### Change in volume per atom, distance to the site's neighbours and substitution energy for a set of point defects in crystals that contain selenium

Calculations with PBE+D3(BJ) in GPAW 26.7.0 give the change in volume per atom, distance to the site's neighbours and substitution energy for each of the 16 point defects in crystals that contain selenium in the table.

| crystal | crystal structure | defect | change in volume (%) | mean distance to neighbours (Å) | substitution energy (eV) |
|---|---|---|---|---|---|
| WMoSe4 | P-6m2 | Sb-doped, −1.6% biaxial strain in the (0001) plane, cell of 24 atoms | 1.704 | 2.7211 | 5.16 |
| Al2Se2BrCl | Pmm2 | Te-doped, −1.2% biaxial strain in the (001) plane, cell of 24 atoms | 1.815 | 2.6204 | 2.48 |
| NbMo3SeS7 | P3m1 | Sb-doped, cell of 36 atoms | 1.053 | 2.9398 | 2.12 |
| Ti2Se3S | P3m1 | W-doped, cell of 24 atoms | -1.210 | 2.5338 | 1.84 |
| HfSe2 | CdI2 type | P-doped, −0.75% biaxial strain in the (0001) plane, cell of 27 atoms | -1.373 | 2.5351 | 1.77 |
| Ga2SeS | P-6m2 | Hg-doped, cell of 32 atoms | 0.181 | 2.6292 | 1.75 |
| Mo4Te3Se2S3 | P3m1 | Fe-doped, cell of 36 atoms | -0.503 | 2.5233 | 1.71 |
| Ga4Se3S | P3m1 | Fe-doped, cell of 48 atoms | -0.630 | 2.3079 | 1.61 |
| Ga3InSe2S2 | P3m1 | Ge-doped, cell of 32 atoms | -0.537 | 2.4621 | 1.35 |
| GaInSe2 | R3m | Hg-doped, cell of 28 atoms | 0.514 | 2.7254 | 1.00 |
| TiSn2Se6 | P-3m1 | Bi-doped, cell of 36 atoms | 0.466 | 2.8211 | 0.98 |
| TiSnSe4 | P2/m | Sb-doped, cell of 24 atoms | 0.129 | 2.7472 | 0.30 |
| TaSn2SeS5 | P3m1 | Br-doped, cell of 36 atoms | 1.905 | 2.8073 | -0.12 |
| NbWSe4 | P-6m2 | V-doped, cell of 24 atoms | -0.421 | 2.5019 | -0.20 |
| SnSe2 | CdI2 type | S-doped, cell of 27 atoms | -0.623 | 2.6137 | -0.24 |
| SnSeS | Cm | Br-doped, cell of 24 atoms | 1.726 | 2.8830 | -0.41 |

Crystals with a larger distance to the site's neighbours tend to have a larger change in volume per atom as well, though not without exception. Compare Bi-doped TiSn2Se6 with Te-doped Al2Se2BrCl: the distance to the site's neighbours is larger for Bi-doped TiSn2Se6 (2.8211 Å) than for Te-doped Al2Se2BrCl (2.6204 Å), while the change in volume per atom of Bi-doped TiSn2Se6 (0.466 %) is smaller than that of Te-doped Al2Se2BrCl (1.815 %). This is an exception to the tendency. With 1.905 %, the change in volume per atom of Br-doped TaSn2SeS5 is the largest in the table. The change in volume per atom of P-doped HfSe2, -1.373 %, is the smallest. Bi-doped TiSn2Se6 and Br-doped TaSn2SeS5 almost share a distance to the site's neighbours (2.8211 Å, 2.8073 Å), while their change in volume per atom values, 0.466 % and 1.905 %, lie clearly apart.